Calculated elastic constant C33 and elastic constant C11 of crystals that contain arsenic

This table holds 15 crystals that contain arsenic. The elastic constant C33 and elastic constant C11 shown for each were calculated with r2SCAN+D3(BJ) in VASP.

```json
[
  {"crystal": "Al2SbAs", "structure": "P-4m2", "C33 (GPa)": 101.69, "C11 (GPa)": 125.43},
  {"crystal": "As3P", "structure": "R-3m", "C33 (GPa)": 29.48, "C11 (GPa)": 141.11},
  {"crystal": "AlGaInAs3", "structure": "P3m1", "C33 (GPa)": 147.01, "C11 (GPa)": 127.74},
  {"crystal": "MgSnAs2", "structure": "I-42d", "C33 (GPa)": 76.07, "C11 (GPa)": 77.58},
  {"crystal": "In2AsP", "structure": "P-4m2", "C33 (GPa)": 93.64, "C11 (GPa)": 116.09},
  {"crystal": "Be2AsI", "structure": "P3m1", "C33 (GPa)": 36.98, "C11 (GPa)": 131.92},
  {"crystal": "In2SbAs", "structure": "P-4m2", "C33 (GPa)": 73.12, "C11 (GPa)": 89.03},
  {"crystal": "Mg2AsCl", "structure": "P3m1", "C33 (GPa)": 99.43, "C11 (GPa)": 88.28},
  {"crystal": "MgSiAs2", "structure": "I-42d", "C33 (GPa)": 78.03, "C11 (GPa)": 109.82},
  {"crystal": "Ga2SbAs", "structure": "P-4m2", "C33 (GPa)": 112.40, "C11 (GPa)": 121.08},
  {"crystal": "InAs", "structure": "wurtzite", "C33 (GPa)": 118.20, "C11 (GPa)": 101.17},
  {"crystal": "MgGeAs2", "structure": "I-42d", "C33 (GPa)": 76.66, "C11 (GPa)": 95.72},
  {"crystal": "Ga2AsP", "structure": "P-4m2", "C33 (GPa)": 111.16, "C11 (GPa)": 168.38},
  {"crystal": "CdAsSe3", "structure": "R-3", "C33 (GPa)": 29.68, "C11 (GPa)": 81.00},
  {"crystal": "CdSnAs2", "structure": "I-42d", "C33 (GPa)": 78.64, "C11 (GPa)": 80.61}
]
```

No crystal in the table has an elastic constant C11 above that of Ga2AsP (168.38 GPa) or below that of MgSnAs2 (77.58 GPa). I find no clear connection between elastic constant C11 and elastic constant C33 among these crystals. I find CdAsSe3 and CdSnAs2 nearly matched in elastic constant C11 (81.00 GPa, 80.61 GPa), while their elastic constant C33 values (29.68 GPa, 78.64 GPa) are clearly different. Among the 3 crystals that contain phosphorus, the elastic constant C11 averages 141.86 GPa. The remaining crystals average 102.45 GPa.